The table lists the shear modulus and elastic constant C11 of 15 crystals of space group P3m1, calculated with PET-MAD-S 1.6 in UPET.

| crystal | shear modulus (GPa) | C11 (GPa) |
|---|---|---|
| Zn5HgTe5Se | 22.2 | 75.65 |
| Zn2TeSe | 25.8 | 87.97 |
| Zn5Hg3SeS7 | 23.1 | 92.25 |
| AlGaBSb3 | 36.4 | 106.95 |
| Al2In4As3N3 | 30.6 | 118.03 |
| Si5Sn | 44.4 | 138.78 |
| Al3AsP2 | 44.8 | 143.67 |
| GeSn3C2 | 45.8 | 148.74 |
| Si4GeC | 62.3 | 173.89 |
| Si4GeSnC2 | 59.4 | 180.48 |
| TaSi2Ge2C | 44.3 | 185.43 |
| Ti2Ta | 38.3 | 194.39 |
| Si6SnC9 | 44.3 | 304.36 |
| Ge5PbC6 | 123.0 | 338.62 |
| ZrHfTiN3 | 140.6 | 391.80 |

Crystals with a higher shear modulus tend to have a higher elastic constant C11, though not in every case. One exception is Al3AsP2. It has a higher shear modulus than Ti2Ta, 44.8 GPa against 38.3 GPa, but a lower elastic constant C11, 143.67 GPa against 194.39 GPa.

A near match in shear modulus (44.4 GPa for Si5Sn, 44.3 GPa for Si6SnC9) comes with a clear gap in elastic constant C11 (138.78 GPa against 304.36 GPa). The elastic constant C11 ranges from 75.65 GPa for Zn5HgTe5Se to 391.80 GPa for ZrHfTiN3.